## Computed change in volume per atom and distance to the site's neighbours for zinc-doped crystals

For 10 zinc-doped crystals, the change in volume per atom and distance to the site's neighbours come from calculations with GFN1-xTB in tblite 0.8.0. The table collects them.

```json
[
  {"crystal": "Ag", "crystal structure": "fcc", "defect": "Zn-doped, cell of 27 atoms", "change in volume (%)": 1.0, "mean distance to neighbours (Å)": 3.0054},
  {"crystal": "Ti", "crystal structure": "hcp", "defect": "Zn-doped, cell of 36 atoms", "change in volume (%)": -1.8, "mean distance to neighbours (Å)": 2.9306},
  {"crystal": "Ru", "crystal structure": "hcp", "defect": "Zn-doped, cell of 36 atoms", "change in volume (%)": 0.6, "mean distance to neighbours (Å)": 2.7747},
  {"crystal": "Ir", "crystal structure": "fcc", "defect": "Zn-doped, cell of 27 atoms", "change in volume (%)": 0.0, "mean distance to neighbours (Å)": 2.7534},
  {"crystal": "AlGa2As3", "crystal structure": "P6_3mc", "defect": "Zn-doped, cell of 36 atoms", "change in volume (%)": 0.1, "mean distance to neighbours (Å)": 2.5495},
  {"crystal": "GaAlAs2", "crystal structure": "Pmn2_1", "defect": "Zn-doped, cell of 32 atoms", "change in volume (%)": 0.1, "mean distance to neighbours (Å)": 2.5462},
  {"crystal": "InAs", "crystal structure": "wurtzite", "defect": "Zn-doped, cell of 48 atoms", "change in volume (%)": -0.6, "mean distance to neighbours (Å)": 2.5305},
  {"crystal": "AlAs", "crystal structure": "wurtzite", "defect": "Zn-doped, cell of 36 atoms", "change in volume (%)": 0.7, "mean distance to neighbours (Å)": 2.5271},
  {"crystal": "Al2GaP3", "crystal structure": "Cm", "defect": "Zn-doped, cell of 24 atoms", "change in volume (%)": 1.0, "mean distance to neighbours (Å)": 2.5266},
  {"crystal": "GaP", "crystal structure": "R3m", "defect": "Zn-doped, +1.6% biaxial strain in the (111) plane, cell of 32 atoms", "change in volume (%)": 0.3, "mean distance to neighbours (Å)": 2.5052}
]
```

Here the distance to the site's neighbours and the change in volume per atom seem unrelated. Neither tracks the other in a clear way. The mean distance to the site's neighbours is 2.5319 Å for the 4 crystals that contain gallium, and 2.7536 Å for the others. Zn-doped InAs and Zn-doped Al2GaP3 are close in distance to the site's neighbours, at 2.5305 Å and 2.5266 Å. In change in volume per atom they are far apart, at -0.6 % and 1.0 %.